Using PBEsol+D3(BJ) in VASP, we computed the volume per atom and density of 10 crystals with the fcc structure. The table summarizes these results.

| crystal | volume per atom (Å³) | density (g/cm³) |
|---|---|---|
| Ir | 13.8 | 23.1 |
| Pt | 14.6 | 22.2 |
| Al | 15.6 | 2.9 |
| W | 15.7 | 19.5 |
| Au | 16.4 | 19.9 |
| Li | 18.3 | 0.6 |
| Cd | 19.9 | 9.4 |
| Pb | 28.5 | 12.1 |
| Ca | 38.3 | 1.7 |
| Rb | 80.3 | 1.8 |

The volume per atom spans from 13.8 Å³ for Ir to 80.3 Å³ for Rb. Crystals with a higher density tend to have a smaller volume per atom. The trend is not strict. An exception appears for Au and Al. Their densities are 19.9 g/cm³ and 2.9 g/cm³, so the density of Au is higher. Their volumes per atom are 16.4 Å³ and 15.6 Å³, so the volume per atom of Au is larger. Density is mean atomic mass over volume per atom. For Au, the volume per atom is larger than for Al, but the mean atomic mass is also larger, 196.97 u against 26.98 u. The mass difference dominates. Hence Au is the denser crystal.